## Nickel-doped crystals, calculated change in volume per atom, substitution energy and distance to the site's neighbours

The change in volume per atom, substitution energy and distance to the site's neighbours given here for 12 nickel-doped crystals were calculated, with MACE-MPA-0 as the method and MACE as the code.

```
crystal,crystal structure,defect,change in volume (%),substitution energy (eV),mean distance to neighbours (Å)
AlN,zinc blende,"Ni-doped, cell of 54 atoms",0.1,5.2,2.074
Y3Pd4,R-3,"Ni-doped, cell of 28 atoms",-0.5,1.1,2.910
Mo,bcc,"Ni-doped, cell of 32 atoms",-0.7,0.8,2.729
HgTe,zinc blende,"Ni-doped, cell of 32 atoms",-3.2,0.5,2.534
Al5Co2,P6_3/mmc,"Ni-doped, cell of 28 atoms",-1.4,0.3,2.737
Co23B6,Fm-3m,"Ni-doped, cell of 29 atoms",0.1,0.3,2.363
CoSi2,fluorite,"Ni-doped, cell of 24 atoms",0.3,0.1,2.361
HfCo2Si2,I4/mmm,"Ni-doped, cell of 25 atoms",0.1,0.0,2.262
SrCo2As2,I4/mmm,"Ni-doped, cell of 25 atoms",0.2,0.0,2.360
TiCoSi,P-62m,"Ni-doped, cell of 27 atoms",0.3,-0.1,2.649
TiAlGa,I-4m2,"Ni-doped, cell of 24 atoms",-1.5,-0.2,2.751
FePdSi4,R-3m,"Ni-doped, cell of 24 atoms",-2.2,-0.5,2.375
```

The substitution energy does not follow the change in volume per atom in any clear way in this set. The mean substitution energy is 1.8 eV among the 3 crystals that contain aluminium and 0.2 eV among all others. Of all entries, Ni-doped AlN has the highest substitution energy (5.2 eV), while Ni-doped FePdSi4 has the lowest (-0.5 eV). Only neutral defects are considered, and any atom added or removed is exchanged with its pure element.